Here we give the minimum direct gaps of 12 crystals of three elements. The values come from LDA calculations in ABINIT. The atomic positions and cells had been relaxed with rev-vdW-DF2 before these runs. Note one point about the mean atomic mass. It is taken from the formula, not calculated.

\begin{tabular}{lrr}
\hline
crystal & mean atomic mass (u) & minimum direct gap (eV) \\
\hline
Ge4Se3S (Pm) & 69.9 & 0.9 \\
GeSnS2 (Cmc2\_1) & 63.9 & 0.9 \\
B2AsN (P-6m2) & 27.6 & 0.5 \\
BSbN2 (P-3m1) & 40.1 & 2.2 \\
Ga2Ge2O5 (P-3m1) & 40.5 & 0.9 \\
Hf2TiS6 (C2/m) & 66.4 & 0.3 \\
W4Te7Se (P3m1) & 142.3 & 0.7 \\
MoTeSe (P-3m1) & 100.8 & 1.2 \\
Ge3SnBr8 (P-6m2) & 81.3 & 2.2 \\
SnPbO2 (Cmc2\_1) & 89.5 & 1.6 \\
GeSn3O4 (Cm) & 61.6 & 1.6 \\
BaSnO2 (P4/nmm) & 72.0 & 2.3 \\
\hline
\end{tabular}

Of all crystals here, BaSnO2 has the largest minimum direct gap. Its value is 2.3 eV. The smallest minimum direct gap belongs to Hf2TiS6, with 0.3 eV. No clear pattern connects the mean atomic mass with the minimum direct gap in this table. The mean minimum direct gap is 0.7 eV for the 3 crystals that contain sulfur, and 1.5 eV for the rest.